**Films with (0001) faces: mean nearest-neighbour distance and surface energy**

The table lists mean nearest-neighbour distance and surface energy for 12 films with (0001) faces, all calculated with EAM in LAMMPS 22 Jul 2025.

```
crystal     crystal structure    film  mean nearest-neighbour distance (Å)  surface energy (J/m²)
Co(0001)             P6_3/mmc   4.0 Å                                 2.50                   3.06
Ru(0001)                  hcp  12.7 Å                                 2.66                   3.03
WMo3(0001)               R-3m   4.5 Å                                 2.61                   2.94
Ni(0001)                  hcp  10.0 Å                                 2.48                   1.75
Zr(0001)               P6/mmm   8.4 Å                                 3.00                   1.68
Ti(0001)                  hcp   9.3 Å                                 2.91                   1.28
Cu(0001)             P6_3/mmc   4.1 Å                                 2.51                   1.18
Al(0001)             P6_3/mmc  11.6 Å                                 2.85                   0.85
Au(0001)             P6_3/mmc   4.8 Å                                 2.73                   0.75
Ag(0001)             P6_3/mmc  16.4 Å                                 2.88                   0.62
Mg(0001)                 R-3m   5.2 Å                                 3.12                   0.35
Pb(0001)                  hcp  17.5 Å                                 3.45                   0.35
```

The surface energy and the mean nearest-neighbour distance tend to move in opposite directions: a crystal whose surface energy is higher usually has a smaller mean nearest-neighbour distance. Against the trend, the mean nearest-neighbour distance of Zr(0001) (3.00 Å) is larger than that of Au(0001) (2.73 Å), even though the surface energy of Zr(0001) is higher, 1.68 J/m² against 0.75 J/m².